## Calculated effective hole mass and band gap of crystals of three elements

Listed below are 8 crystals of three elements together with their effective hole mass and band gap, as calculated in VASP at the rVV10 level. The column of mean atomic masses needs no calculation, since it comes straight from the formula.

\begin{tabular}{lrrr}
\hline
crystal & hole mass (mₑ) & mean atomic mass (u) & band gap (eV) \\
\hline
Pb2SeS (Amm2) & 0.2 & 131.36 & 0.7 \\
CdSn5O6 (Pm) & 1.3 & 66.83 & 0.9 \\
PdSiS3 (C2/m) & 1.3 & 46.14 & 1.0 \\
TlPbI3 (cubic perovskite) & 0.1 & 158.46 & 1.3 \\
MnZnCl4 (C2/m) & 1.6 & 43.69 & 1.6 \\
H27SeC17 (P-1) & 2.8 & 6.90 & 2.4 \\
PbSeO3 (P2\_1/m) & 2.1 & 66.83 & 2.7 \\
ScAl3N4 (P-43m) & 2.1 & 22.74 & 3.3 \\
\hline
\end{tabular}

There is a tendency, rather than a strict rule, for a larger effective hole mass to accompany a lower mean atomic mass. The trend does not hold for PbSeO3 and PdSiS3. Although the effective hole mass of PbSeO3 is larger (2.1 mₑ against 1.3 mₑ), its mean atomic mass of 66.83 u is higher than the 46.14 u of PdSiS3. The largest effective hole mass in the table belongs to H27SeC17, at 2.8 mₑ, and the smallest to TlPbI3, at 0.1 mₑ.